**Results for crystals of four elements: elastic constant C13, bulk modulus and elastic constant C11**

This table gives the elastic constant C13, bulk modulus and elastic constant C11 of 13 crystals of four elements. All values were calculated with SevenNet-0+D3(BJ) using SevenNet 0.13.0.

| crystal | structure | C13 (GPa) | bulk modulus (GPa) | C11 (GPa) |
|---|---|---|---|---|
| Ga2In2Se3S | P3m1 | 13.2 | 31.62 | 70.25 |
| Al4TeSe2S | P3m1 | 13.8 | 30.76 | 67.76 |
| K3NaSe2O8 | P-3m1 | 14.8 | 34.05 | 59.78 |
| Ga2Tl2TeSe3 | P3m1 | 15.3 | 25.95 | 52.00 |
| Cs2CdTe2O6 | R-3m | 24.5 | 42.15 | 75.43 |
| CdHgTeS | P3m1 | 35.7 | 43.40 | 51.98 |
| AlGaSbAs | P3m1 | 38.1 | 56.10 | 85.88 |
| SbAsTeSe2 | R3m | 41.1 | 47.19 | 60.02 |
| Ba2HfPbO6 | P4/mmm | 66.3 | 130.68 | 258.73 |
| SrCaHf2O6 | P4/mmm | 77.6 | 169.62 | 352.92 |
| Sr2NiSeO6 | I4/m | 97.5 | 139.64 | 248.21 |
| LaYAl2O6 | P-3m1 | 145.9 | 161.52 | 186.67 |
| VCr2AlO6 | R3 | 157.8 | 202.95 | 288.52 |

As a rule, though with some exceptions, I find a higher bulk modulus for crystals whose elastic constant C11 is higher. The tendency does not hold for Al4TeSe2S and CdHgTeS. The elastic constant C11 of Al4TeSe2S is higher (67.76 GPa, against 51.98 GPa for CdHgTeS). Its bulk modulus is lower (30.76 GPa, against 43.40 GPa). The elastic constant C11 ranges from 51.98 GPa for CdHgTeS to 352.92 GPa for SrCaHf2O6. Of the crystals in the table, 7 contain oxygen. Their mean elastic constant C11 is 210.04 GPa, while that of the others is 64.65 GPa.